**Calculated transverse speed of sound, formation energy and bulk modulus of crystals of three elements**

The transverse speed of sound, formation energy and bulk modulus of 20 crystals of three elements were obtained from PET-OMat-S calculations run in UPET 0.3.1, and the results are tabulated here.

\begin{tabular}{lrrrr}
\hline
crystal & structure & transverse speed of sound (km/s) & formation energy (eV/atom) & bulk modulus (GPa) \\
\hline
LaTlSe2 & R-3m & 1.704 & -1.46 & 34 \\
HfNbN2 & Pmmn & 3.770 & -1.43 & 286 \\
Sc4GaPt3 & R-3m & 1.781 & -1.07 & 120 \\
Ta3Nb5P8 & P3m1 & 3.845 & -0.96 & 190 \\
TaRuN & P4/nmm & 3.462 & -0.64 & 285 \\
NbMnB2 & Amm2 & 4.877 & -0.54 & 237 \\
LaSn2Pb & P4/mmm & 1.566 & -0.53 & 51 \\
TaVC2 & R-3m & 4.172 & -0.52 & 285 \\
Ni7IrSi8 & Cm & 3.177 & -0.51 & 170 \\
CaAg2Pt3 & Cmmm & 1.921 & -0.36 & 104 \\
Mo6As5P & P-62m & 3.661 & -0.29 & 185 \\
Hg7SeS6 & Imm2 & 1.519 & -0.13 & 47 \\
VMoGe4 & Cmme & 3.721 & -0.13 & 145 \\
Mn2Co3Pt2 & I4/mmm & 2.935 & -0.05 & 189 \\
FeCo2Ni & I4/mmm & 3.089 & 0.00 & 171 \\
Si3Ge4Sn & P-43m & 3.181 & 0.07 & 63 \\
Si5Ge5Sn2 & P3m1 & 3.151 & 0.08 & 61 \\
SiGeSn2 & Imm2 & 2.548 & 0.10 & 49 \\
In3B2As5 & R3m & 2.200 & 0.19 & 61 \\
SiGe2Pb & P1 & 2.130 & 0.21 & 48 \\
\hline
\end{tabular}

The transverse speed of sound tended to follow the bulk modulus. Crystals whose bulk modulus was higher generally showed a higher transverse speed of sound. The tendency did not hold for Sc4GaPt3 and SiGeSn2. Sc4GaPt3 had a bulk modulus of 120 GPa and a transverse speed of sound of 1.781 km/s, while SiGeSn2 had 49 GPa and 2.548 km/s, so the higher bulk modulus came with the lower transverse speed of sound. The calculated transverse speed of sound was highest for NbMnB2 (4.877 km/s) and lowest for Hg7SeS6 (1.519 km/s). A mean transverse speed of sound of 4.164 km/s was found for the 3 crystals that contain niobium, compared with 2.701 km/s for the remaining ones.